# Calculated volume per atom and formation energy of crystals that contain aluminium

For this numerical experiment the volume per atom and formation energy of 11 crystals that contain aluminium were calculated with r2SCAN+rVV10, using the unnamed code, and the results are collected in the following table.

| crystal | structure | volume per atom (Å³) | formation energy (eV/atom) |
|---|---|---|---|
| CaZrAl2O6 | R32 | 9.75 | -3.4237 |
| SrZrAl2O6 | R32 | 10.14 | -3.3652 |
| BaZrAl2O6 | R32 | 10.75 | -3.2307 |
| ZrAl2PbO6 | R32 | 10.38 | -2.8606 |
| TiAlCoRu | F-43m | 12.85 | -0.7513 |
| AlCuPt2 | I4/mmm | 13.63 | -0.7484 |
| AlB2N3 | P-6m2 | 10.49 | -0.6440 |
| AlCuPd2 | I4/mmm | 13.43 | -0.6421 |
| ScAl3C3 | P6_3/mmc | 11.54 | -0.5425 |
| Al2Co | antifluorite | 14.66 | -0.1788 |
| AlCuRu2 | Heusler | 12.86 | -0.0889 |

Within the table, Al2Co has the largest volume per atom, at 14.66 Å³, while CaZrAl2O6 has the smallest, at 9.75 Å³. Crystals with a larger volume per atom tend to have a higher formation energy as well, although the trend is not strict. Not all crystals follow the trend, as AlCuPt2 and ScAl3C3 show. The volume per atom is larger for AlCuPt2 (13.63 Å³ versus 11.54 Å³), but the formation energy of AlCuPt2, -0.7484 eV/atom, is lower than that of ScAl3C3, -0.5425 eV/atom. The same kind of deviation also occurs for TiAlCoRu relative to AlB2N3, where a larger volume per atom (12.85 Å³ versus 10.49 Å³) is accompanied by a formation energy that is lower (-0.7513 eV/atom versus -0.6440 eV/atom). Averaged over the 4 crystals that contain oxygen, the volume per atom comes to 10.26 Å³, compared with 12.78 Å³ for the others. The volume per atom increases steadily along CaZrAl2O6 9.75 Å³, SrZrAl2O6 10.14 Å³, BaZrAl2O6 10.75 Å³, a series in which one element descends through its group while the rest of the formula is kept.